# Table of maximum shift of a host atom, outward shift of the neighbours and defect formation energy for point defects in crystals that contain sulfur

For 6 point defects in crystals that contain sulfur, the maximum shift of a host atom, outward shift of the neighbours and defect formation energy were computed with PBE+D3(BJ), using VASP 6.6.1. The results are given in the table.

```
crystal   crystal structure                                                                defect  max. shift of a host atom (Å)  mean outward shift of neighbours (Å)  defect formation energy (eV)
Al2SeS                  R3m                            Al vacancy (site 1 of 4), cell of 31 atoms                          1.245                                  −0.7                          2.52
Hf2TiS6               P-3m1                                   Ti-on-Hf antisite, cell of 36 atoms                          0.077                                  −0.1                          0.93
TiS2              CdI2 type  Ti vacancy, +3% biaxial strain in the (0001) plane, cell of 26 atoms                          0.097                                   0.0                          3.24
WMoTe2S2              P-6m2                                    Mo-on-W antisite, cell of 24 atoms                          0.008                                   0.0                         −0.23
NiPS3                  C2/m                                    P-on-Ni antisite, cell of 30 atoms                          0.086                                   0.1                          1.73
NbWSe2S2               P3m1                                     S-on-W antisite, cell of 24 atoms                          0.177                                   0.1                          5.21
```

- The Al vacancy in Al2SeS has the largest maximum shift of a host atom in the table (1.245 Å), and the Mo-on-W antisite in WMoTe2S2 the smallest (0.008 Å).
- The maximum shift of a host atom and the defect formation energy tend to go together in this table: a larger maximum shift of a host atom usually comes with a higher defect formation energy.
- The Al vacancy in Al2SeS and the Ti vacancy in TiS2 go against this trend. The Al vacancy in Al2SeS has the larger maximum shift of a host atom of the two (1.245 Å against 0.097 Å), yet its defect formation energy (2.52 eV) is lower than that of the Ti vacancy in TiS2 (3.24 eV).

We treat only neutral defects, and the defect energies assume that atoms are exchanged with the pure elements.